Below are the elastic constant C44, minimum optical phonon frequency, longitudinal speed of sound and elastic constant C12 of 10 crystals that contain cobalt. All values come from MACE-MPA-0 calculations run in MACE.

```
crystal       structure  C44 (GPa)  min. optical phonon at Γ (cm⁻¹)  longitudinal speed of sound (km/s)  C12 (GPa)
Co2PdRu2Si10        R3m       44.4                             44.9                                5.98      134.8
CoNi2RuSi8         R-3m       45.0                             65.6                                6.60      135.9
MgTi4CoO8         F-43m       51.2                            123.5                                7.55      153.0
VCoN2              R-3m       59.4                           -188.8                                5.98      203.6
MnCdCoSi           P4mm       74.5                             99.8                                5.00       66.3
GaCo3Ge2         P6/mmm       76.7                            118.6                                5.89      108.7
VCo6Si6          P6/mmm       81.3                            -39.5                                7.13      118.4
ErCoCuB2          I-4m2       90.2                            117.5                                5.44      112.1
FeCo3Si4             R3      136.9                            160.1                                7.91      149.0
Co2Ir            I4/mmm      163.8                            131.8                                5.60      108.1
```

The longitudinal speed of sound is highest for FeCo3Si4 (7.91 km/s) and lowest for MnCdCoSi (5.00 km/s). There is a tendency for a higher elastic constant C12 to come with a higher longitudinal speed of sound, with some exceptions. The trend does not hold for VCoN2 and VCo6Si6. The elastic constant C12 is 203.6 GPa for VCoN2 and 118.4 GPa for VCo6Si6, while the longitudinal speed of sound is 5.98 km/s for VCoN2, which is lower than the 7.13 km/s of VCo6Si6. Keep in mind when reading the phonon table that a negative frequency is really an imaginary one, and it signals that this form of the structure is not stable.